### Computed band gaps for crystals that contain indium

These are calculated values, not measured ones: band gaps for 10 crystals that contain indium, computed with PBE0 using VASP. The crystal structures were relaxed with PBEsol beforehand, and these calculations use those geometries. The mean atomic mass is not a calculated result. It follows directly from the chemical formula.

| crystal | structure | band gap (eV) | mean atomic mass (u) |
|---|---|---|---|
| VInO4 | Cmcm | 5.4 | 38 |
| YSc2InN4 | C2/m | 2.7 | 44 |
| ScAlIn2N4 | Cmmm | 2.9 | 45 |
| ScInN2 | I-42d | 3.7 | 47 |
| ScInN2 | P2/m | 3.5 | 47 |
| Sr2NbInO6 | Fm-3m | 6.1 | 48 |
| ScGaIn2N4 | P3m1 | 2.7 | 50 |
| AlGa3In2As6 | P3m1 | 1.5 | 76 |
| GaInAs2 | P3m1 | 1.1 | 84 |
| In3As2P | Cmc2_1 | 1.5 | 88 |

The extremes of the band gap are Sr2NbInO6 at 6.1 eV and GaInAs2 at 1.1 eV. There is a tendency for the mean atomic mass to be lower where the band gap is larger. Sr2NbInO6 and YSc2InN4 go against this: the band gap of Sr2NbInO6 is larger (6.1 eV against 2.7 eV), yet its mean atomic mass is higher (48 u against 44 u).